# Results for crystals that contain molybdenum: elastic constant C11, minimum optical phonon frequency and elastic constant C33

For 15 crystals that contain molybdenum, we calculated the elastic constant C11, minimum optical phonon frequency and elastic constant C33 with MACE-MPA-0, using MACE. The results are collected in the following table.

```
crystal    structure  C11 (GPa)  min. optical phonon at Γ (cm⁻¹)  C33 (GPa)
Al7Ni3WMo       P312      180.7                            83.69     281.64
Zn12WMo         R-3m      224.8                            61.16     236.87
CrMoN2        P4/mmm      242.6                          -167.17     440.16
Ru2MoSi6      I4/mmm      266.5                            87.07     325.11
NiMoSi2       P4/mmm      301.6                            86.09     341.03
W4Mo3           I4mm      316.2                            27.33     417.26
WMoGeC          P3m1      319.2                            86.29     362.27
HfMoSi4       P4/mmm      327.9                           119.84     381.51
TaMoN2        P4/mmm      349.4                          -231.37     509.68
ZrTi2MoN4     P4/mmm      420.4                            95.66     362.65
TiMoCN           R3m      425.4                            56.01     355.97
MnMoB2         I-4m2      451.8                           150.77     564.58
ZrHfMoN3        I4mm      453.2                            83.86     439.85
HfWMo2N4        P3m1      513.7                            80.25     679.04
TiMoCN          P4mm      523.7                            92.35     493.54
```

- Of all crystals here, Al7Ni3WMo comes out with the lowest elastic constant C11, 180.7 GPa. At the other end is TiMoCN (P4mm), with 523.7 GPa.
- On the whole, a higher elastic constant C33 tends to come with a higher elastic constant C11.
- This does not hold for CrMoN2 and TiMoCN (R3m). The elastic constant C33 of CrMoN2 is higher (440.16 GPa against 355.97 GPa), but its elastic constant C11 of 242.6 GPa is lower than the 425.4 GPa of TiMoCN (R3m).
- The elastic constant C33 is almost equal for CrMoN2 (440.16 GPa) and ZrHfMoN3 (439.85 GPa). Their elastic constant C11 differs clearly, with 242.6 GPa against 453.2 GPa.
- Among the entries, 3 crystals contain titanium. Their elastic constant C11 averages 456.5 GPa, and that of the other crystals 329.0 GPa.

Some of the phonon frequencies in the table may be negative. These are imaginary frequencies written with a minus sign, and they show that the structure is not stable as given. Bear in mind that some of these crystals exist only on paper, and calculations like these don't show which ones can be made.